The table below lists the bulk modulus and Young's modulus of 13 crystals of space group C2/m, all calculated with MACE-MPA-0 in MACE.

```
crystal,bulk modulus (GPa),Young's modulus (GPa)
Cs8TeSeS2,16,18.3
Ba2YCu5S6,51,72.9
Sr4CoCuN4,62,76.2
Zn3CoF8,97,101.7
Ta2Nb5P7,140,177.8
YAl4N5,158,249.6
Ge2N2O,168,250.1
TaNbV2O8,178,188.0
Mn3CrO8,182,229.1
Sc3Ga2InN6,185,275.2
Fe2Ni3Pt3,207,199.4
YAl6GaN8,220,336.5
ZrHf3N4,271,335.1
```

Crystals with a higher Young's modulus mostly have a higher bulk modulus as well, although this is a tendency rather than a strict rule. A counterexample is found in Ge2N2O and Fe2Ni3Pt3: 250.1 GPa against 199.4 GPa in Young's modulus, so Ge2N2O has the higher Young's modulus, but 168 GPa against 207 GPa in bulk modulus, so its bulk modulus is lower. The Young's modulus ranges from 18.3 GPa for Cs8TeSeS2 to 336.5 GPa for YAl6GaN8. If we take only the 6 crystals that contain nitrogen, we find a mean Young's modulus of 253.8 GPa, compared with 141.0 GPa for all others.